Table of formation energy, shear modulus and mean nearest-neighbour distance for crystals of four elements

Calculations with PET-OMAD-S in UPET 0.3.1 supplied the formation energy, shear modulus and mean nearest-neighbour distance shown below for 19 crystals of four elements. Unlike the other columns, the mean atomic mass comes from the formula rather than from the calculations.

```
crystal,formation energy (eV/atom),mean atomic mass (u),shear modulus (GPa),mean nearest-neighbour distance (Å)
YAl2GaN4 (I4/mmm),-0.9398,34,57,2.0365
Zn3Al2Ge3N8 (Cmm2),-0.4446,36,82,1.8566
Mg2AlIn3S8 (R-3m),-0.9377,48,26,2.4737
Ti2Mo2CN (I-4m2),-0.6994,52,89,2.0152
YAg2PS4 (C2/m),-0.6509,58,23,2.5628
ZnHgSiS4 (I-4),-0.5662,60,22,2.2299
Li4Mg4Bi3As (P-43m),-0.4995,69,24,2.7887
ZnBeTeSe (I-4m2),-0.5046,70,32,2.3609
AlGaInAs3 (Fdd2),-0.3010,73,31,2.4812
ZrHf2C2N (P3m1),-1.3733,81,163,2.2798
Mg2CdHgSe4 (Pmm2),-0.7908,85,13,2.5890
MgZn3Hg2Se6 (Cm),-0.5852,91,17,2.4951
BeCd2HgSe4 (Pm),-0.4963,94,19,2.4327
HfWCN (P3m1),-0.7333,97,173,2.2050
AlGa3Bi2As2 (Cmm2),-0.0786,100,25,2.5532
In6Sb3As2P (P31m),-0.1033,103,20,2.6505
PdPt3Si2Ge2 (Cc),-0.6199,112,59,2.4543
Y2Zn2AuPt (P4mm),-0.6612,117,26,2.8408
LiAuRh2Pb8 (P422),-0.0906,172,20,2.9158
```

A higher shear modulus generally goes with a smaller mean nearest-neighbour distance in this table, with some exceptions. Compared with BeCd2HgSe4, Y2Zn2AuPt has the higher shear modulus (26 GPa against 19 GPa) and yet the larger mean nearest-neighbour distance (2.8408 Å against 2.4327 Å). Of the crystals listed, HfWCN has the highest shear modulus, at 173 GPa, and Mg2CdHgSe4 the lowest, at 13 GPa.